Density of states near the Fermi level and work function of films that contain yttrium

The table below lists the density of states near the Fermi level and work function of 20 films that contain yttrium. All values were calculated with r2SCAN using VASP. These calculations start from structures that had been relaxed with PBEsol, not with the method used for the values themselves.

| crystal | crystal structure | film | DOS within 0.2 eV of the Fermi level (states/eV per atom) | work function (eV) |
|---|---|---|---|---|
| Cs5Rb2Y7(10-10) | – | 8 Å, Rb at the surface | 1.55 | 2.304 |
| Gd10Y5Au3Te12(001) | – | 9 Å, Gd at the surface | 0.49 | 2.924 |
| YB2(11-20) | P6/mmm | 11.5 Å | 0.35 | 2.955 |
| LaYMg2Ag4(110) | – | 10 Å, Y at the surface | 0.72 | 3.209 |
| YTaSi2(010) | Pmc2_1 | 15.9 Å | 0.46 | 3.213 |
| Y2MgC2(11-20) | P-6m2 | 5.6 Å | 0.50 | 3.224 |
| YCu(110) | CsCl type | 12.1 Å | 0.66 | 3.248 |
| CaLa2YCd4(110) | – | 11 Å, Y at the surface | 0.88 | 3.391 |
| YMg2(10-10) | P6_3/mmc | 5.2 Å | 1.19 | 3.411 |
| YB2C2(101) | P4/mbm | 5.8 Å | 0.30 | 3.424 |
| Y3Ga3Pd2Pt4(10-10) | – | 11 Å, Pd at the surface | 0.51 | 3.453 |
| YNi(010) | Pnma | 6.1 Å | 0.61 | 3.520 |
| YPt(010) | Pnma | 9.0 Å | 0.56 | 3.529 |
| YSc2N3(10-10) | P-3m1 | 11.3 Å | 0.31 | 3.599 |
| YAl(110) | CsCl type | 7.6 Å | 0.93 | 3.738 |
| YSb(110) | rock salt | 8.7 Å | 0.15 | 4.014 |
| YNiCuSi2(100) | – | 8 Å, Ni at the surface | 0.64 | 4.246 |
| YCo2Ge2(100) | I4/mmm | 3.9 Å | 0.89 | 4.324 |
| YNiSi3(100) | Cmmm | 5.8 Å | 0.40 | 4.380 |
| YRu2Si2(100) | I4/mmm | 8.3 Å | 0.68 | 4.469 |

The work function of YRu2Si2(100), 4.469 eV, is the largest in the table, while that of Cs5Rb2Y7(10-10), 2.304 eV, is the smallest. Knowing the work function of a crystal here tells us little about its density of states near the Fermi level. A similar work function does not mean a similar density of states near the Fermi level. YMg2(10-10) (3.411 eV) and Y3Ga3Pd2Pt4(10-10) (3.453 eV) show this, with densities of states near the Fermi level of 1.19 states/eV per atom and 0.51 states/eV per atom.